Data set: crystals that contain molybdenum and their maximum atomic spin moments

Below are 8 crystals that contain molybdenum. Their maximum atomic spin moments were computed at the SCAN level with VASP 6.6.1. The crystal structures were relaxed beforehand with r2SCAN. The mean atomic mass is not a calculated result. It follows directly from the chemical formula.

| crystal | structure | mean atomic mass (u) | max. spin moment of an atom (μB) |
|---|---|---|---|
| V3MoO6 | R3 | 34.48 | 1.787 |
| HfVMo2O8 | C222 | 45.78 | 1.605 |
| Ba2CoMoO6 | Fm-3m | 52.55 | 2.698 |
| BaWMoO6 | P312 | 57.01 | 1.572 |
| Cs2MoBr6 | Fm-3m | 93.47 | 1.812 |
| Co5IrWMo | Amm2 | 95.83 | 1.157 |
| NbIr2MoSi2 | Pmn2_1 | 104.91 | 0.787 |
| TaIr2MoSi2 | Pmn2_1 | 119.58 | 0.802 |

Look at the column for the maximum atomic spin moment. Its largest entry, 2.698 μB, is that of Ba2CoMoO6. Its smallest entry, 0.787 μB, is that of NbIr2MoSi2. Next we compare the maximum atomic spin moment with the mean atomic mass. Crystals with a larger maximum atomic spin moment mostly have a lower mean atomic mass. An exception to the trend: Ba2CoMoO6 has a larger maximum atomic spin moment than V3MoO6 (2.698 μB against 1.787 μB), but a higher mean atomic mass (52.55 u against 34.48 u). Likewise, Cs2MoBr6 does not follow the tendency when set beside HfVMo2O8. Its maximum atomic spin moment of 1.812 μB is larger than the 1.605 μB of HfVMo2O8. Its mean atomic mass of 93.47 u is nevertheless higher than the 45.78 u of HfVMo2O8.